### Values of defect formation energy and density of states near the Fermi level for boron interstitials

This table covers 15 boron interstitials. For each crystal it gives defect formation energy and density of states near the Fermi level, as calculated with PBE in VASP.

| crystal | crystal structure | defect | defect formation energy (eV) | DOS within 0.4 eV of the Fermi level (states/eV per atom) |
|---|---|---|---|---|
| PtRh | P4/mmm | B interstitial, cell of 33 atoms | −0.32 | 1.57 |
| Ti | hcp | B interstitial, cell of 37 atoms | −0.28 | 1.20 |
| La5Bi3 | P6_3/mcm | B interstitial, cell of 33 atoms | 0.04 | 1.01 |
| Hf2Mo2C3 | R3m | B interstitial, cell of 29 atoms | 0.39 | 0.46 |
| HfTiB2 | P2_1/m | B interstitial, cell of 33 atoms | 0.84 | 0.47 |
| TiSi | Pnma | B interstitial, cell of 33 atoms | 1.37 | 0.44 |
| TiMo2Si6 | C222 | B interstitial, cell of 37 atoms | 1.63 | 0.33 |
| ZnAu | CsCl type | B interstitial, cell of 33 atoms | 2.51 | 0.24 |
| In3Ni2 | P-3m1 | B interstitial, cell of 31 atoms | 2.51 | 0.33 |
| FeSi2 | P4/mmm | B interstitial, cell of 25 atoms | 2.65 | 0.44 |
| YB2 | P6/mmm | B interstitial, −1% biaxial strain in the (0001) plane, cell of 37 atoms | 3.10 | 0.31 |
| Co2Ni2Si7Ge | Fmm2 | B interstitial, cell of 25 atoms | 3.16 | 0.25 |
| TaNbN2 | P-3m1 | B interstitial, +1.2% biaxial strain in the (0001) plane, cell of 33 atoms | 3.77 | 0.23 |
| Nb8CN7 | P-3m1 | B interstitial, cell of 33 atoms | 5.26 | 0.27 |
| ZrNb3B8 | P6/mmm | B interstitial, cell of 25 atoms | 6.05 | 0.30 |

Of the crystals in the table, the B interstitial in ZrNb3B8 has the highest defect formation energy, at 6.05 eV. The lowest defect formation energy belongs to the B interstitial in PtRh, at −0.32 eV. In most pairs of crystals, the one with the higher defect formation energy has the lower density of states near the Fermi level. Compare the B interstitial in ZrNb3B8 with the B interstitial in ZnAu. The defect formation energy of the B interstitial in ZrNb3B8 is higher: 6.05 eV against 2.51 eV. The density of states near the Fermi level of the B interstitial in ZrNb3B8 is higher: 0.30 states/eV per atom against 0.24 states/eV per atom. The tendency also fails for the B interstitial in FeSi2 and the B interstitial in TiMo2Si6. The B interstitial in FeSi2 has the higher defect formation energy, with 2.65 eV compared with 1.63 eV. Its density of states near the Fermi level of 0.44 states/eV per atom is nonetheless higher than the value of 0.33 states/eV per atom for the B interstitial in TiMo2Si6. Averaged over the 3 crystals that contain niobium, the defect formation energy is 5.03 eV. Averaged over the others, it is 1.47 eV.

The defects are neutral. Their energies refer to atoms exchanged with the pure elements.